The table below lists the ionisation energy, surface energy and electron affinity of 12 films that contain nitrogen, calculated with r2SCAN+D3(BJ)-ATM in the unnamed plane-wave code.

| crystal | crystal structure | film | ionisation energy (eV) | surface energy (J/m²) | electron affinity (eV) |
|---|---|---|---|---|---|
| HC2N3(110) | Cmc2_1 | 11.6 Å | 6.83 | 0.5 | 3.46 |
| Sc4InN5(110) | I4/mmm | 9.1 Å | 3.94 | 1.4 | 2.70 |
| ScN(001) | rock salt | 6.8 Å | 3.61 | 1.6 | 3.08 |
| ZnAlNO(100) | Pca2_1 | 13.7 Å | 5.66 | 1.9 | 3.48 |
| Y2ScInN4(010) | C2/m | 5.0 Å | 3.34 | 2.7 | 3.05 |
| YSc2N3(001) | Cmcm | 7.0 Å | 3.36 | 1.4 | 2.67 |
| MgGeN2(100) | Pna2_1 | 13.8 Å | 5.00 | 2.0 | 3.17 |
| ScAlN2(110) | P4/mmm | 15.0 Å | 3.74 | 1.3 | 2.21 |
| Ca2NCl(11-20) | R-3m | 9.0 Å | 2.92 | 1.2 | 1.50 |
| TaNO(010) | P2_1/c | 7.6 Å | 3.21 | 3.6 | 2.26 |
| Sc3AlN4(11-20) | R-3m | 4.6 Å | 3.44 | 3.4 | 3.19 |
| InN(10-10) | wurtzite | 15.3 Å | 5.22 | 1.6 | 4.94 |

As a rule, a higher ionisation energy goes with a larger electron affinity in this table, with some exceptions. ScAlN2(110) and Y2ScInN4(010) go against this. The ionisation energy of ScAlN2(110) is higher (3.74 eV against 3.34 eV), but its electron affinity is smaller than that of Y2ScInN4(010) (2.21 eV against 3.05 eV). The 3 crystals that contain indium have a mean electron affinity of 3.56 eV, the others one of 2.78 eV. The electron affinity ranges from 1.50 eV for Ca2NCl(11-20) to 4.94 eV for InN(10-10).